Results for point defects in crystals that contain oxygen: calculated change in volume per atom and distance to the site's neighbours

For each of 9 point defects in crystals that contain oxygen, the change in volume per atom and distance to the site's neighbours given in the table were obtained from PET-OMat-S calculations carried out with UPET 0.3.1.

<table>
<tr><th>crystal</th><th>crystal structure</th><th>defect</th><th>change in volume (%)</th><th>mean distance to neighbours (Å)</th></tr>
<tr><td>BaO</td><td>rock salt</td><td>La-doped, cell of 32 atoms</td><td>−1.625</td><td>2.54</td></tr>
<tr><td>SnO2</td><td>P4_2/mnm</td><td>Fe-doped, cell of 24 atoms</td><td>−1.495</td><td>2.04</td></tr>
<tr><td>ZrSiO4</td><td>Imm2</td><td>12.5% Sb, −1.5% biaxial strain in the (110) plane</td><td>−1.401</td><td>2.00</td></tr>
<tr><td>MgCu2O3</td><td>Pmmn</td><td>Li-doped, cell of 48 atoms</td><td>−0.862</td><td>2.04</td></tr>
<tr><td>SrWO4</td><td>I4_1/a</td><td>Ta-doped, cell of 24 atoms</td><td>−0.726</td><td>1.88</td></tr>
<tr><td>SrTiO3</td><td>cubic perovskite</td><td>Fe-doped, cell of 40 atoms</td><td>−0.263</td><td>1.99</td></tr>
<tr><td>Ta2O5</td><td>Pmmn</td><td>5% Cl</td><td>2.645</td><td>2.49</td></tr>
<tr><td>MgGeO3</td><td>R-3</td><td>S-doped, cell of 40 atoms</td><td>3.794</td><td>2.28</td></tr>
<tr><td>LiAlO2</td><td>P4_12_12</td><td>Sn-doped, cell of 32 atoms</td><td>4.636</td><td>2.07</td></tr>
</table>

The distance to the site's neighbours ranges from 1.88 Å for Ta-doped SrWO4 to 2.54 Å for La-doped BaO. Taken across the table, change in volume per atom and distance to the site's neighbours vary without any evident pattern between them.